Below are 10 crystals that contain nickel. For each one the table gives the formation energy, volume per atom and density, as calculated with PET-OMat-S in UPET.

| crystal | formation energy (eV/atom) | volume per atom (Å³) | density (g/cm³) |
|---|---|---|---|
| MnAlNi6 (P4/mmm) | -0.28 | 11.19 | 8.05 |
| Co6NiPt (P-6m2) | -0.04 | 11.51 | 10.95 |
| CoNi2RhRu (Cm) | 0.08 | 12.07 | 10.47 |
| AlNi (P-3m1) | -0.17 | 12.89 | 5.52 |
| Co4NiAg2Pt (P4/mmm) | 0.34 | 13.38 | 10.94 |
| NiIr2 (CdI2 type) | 0.02 | 13.46 | 18.23 |
| TaNiIr2Si4 (Pm) | -0.30 | 14.23 | 10.74 |
| NiPt3Si4 (Cmc2_1) | -0.62 | 14.56 | 10.78 |
| InNiAgPd (P3m1) | 0.03 | 16.71 | 9.63 |
| La2CoNi (R3m) | -0.19 | 25.82 | 6.36 |

For density, the extremes are NiIr2 (18.23 g/cm³), with the highest value, and AlNi (5.52 g/cm³), with the lowest value. No clear pattern connects density with formation energy across the table. The density of Co4NiAg2Pt is 10.94 g/cm³, almost the same as the 10.74 g/cm³ of TaNiIr2Si4. Their formation energy values are clearly apart, though, at 0.34 eV/atom and -0.30 eV/atom.